## A table of maximum gap near the Fermi level and distance to the site's neighbours for germanium-doped crystals

We calculated the maximum gap near the Fermi level and distance to the site's neighbours for 12 germanium-doped crystals, using PBE in GPAW, and collected the results in the table that follows.

```
crystal    crystal structure                                                                defect  max. gap near the Fermi level (eV)  mean distance to neighbours (Å)
Al3Ga4As7                 Cm                                            Ge-doped, cell of 28 atoms                                0.38                             2.55
K3Au3Sb2                R-3m                                            Ge-doped, cell of 32 atoms                                0.48                             2.49
AlGa2As3                Imm2                                            Ge-doped, cell of 30 atoms                                0.57                             2.47
LiBeAs                P4/nmm                                            Ge-doped, cell of 24 atoms                                0.72                             2.36
BAs                        –                                     Ge-doped, sheet, cell of 32 atoms                                0.74                             2.45
Al3AsP2                   Cm                                            Ge-doped, cell of 24 atoms                                0.74                             2.48
BP                  wurtzite                                            Ge-doped, cell of 36 atoms                                0.87                             2.07
AlInP2                   R3m                                            Ge-doped, cell of 28 atoms                                1.16                             2.43
Na3PSe4              P-42_1c                                            Ge-doped, cell of 32 atoms                                1.18                             2.39
Al2InN3                   Cm                                            Ge-doped, cell of 36 atoms                                1.61                             1.93
B6As                    R-3m                                            Ge-doped, cell of 28 atoms                                1.80                             2.12
Li3PS4                  Fmm2  Ge-doped, −0.75% biaxial strain in the (110) plane, cell of 32 atoms                                2.79                             2.23
```

On the whole, the larger the distance to the site's neighbours, the smaller the maximum gap near the Fermi level, as a rule rather than without fail. An exception is Ge-doped AlInP2: its distance to the site's neighbours is larger than that of Ge-doped LiBeAs (2.43 Å against 2.36 Å), yet its maximum gap near the Fermi level is larger (1.16 eV against 0.72 eV).

Another exception shows up when you put Ge-doped Na3PSe4 next to Ge-doped BP. The distance to the site's neighbours of Ge-doped Na3PSe4 is larger, 2.39 Å to 2.07 Å, while its maximum gap near the Fermi level is larger, 1.18 eV to 0.87 eV. Ge-doped Al3Ga4As7 comes out with the largest distance to the site's neighbours in the table, 2.55 Å, while Ge-doped Al2InN3 has the smallest, 1.93 Å.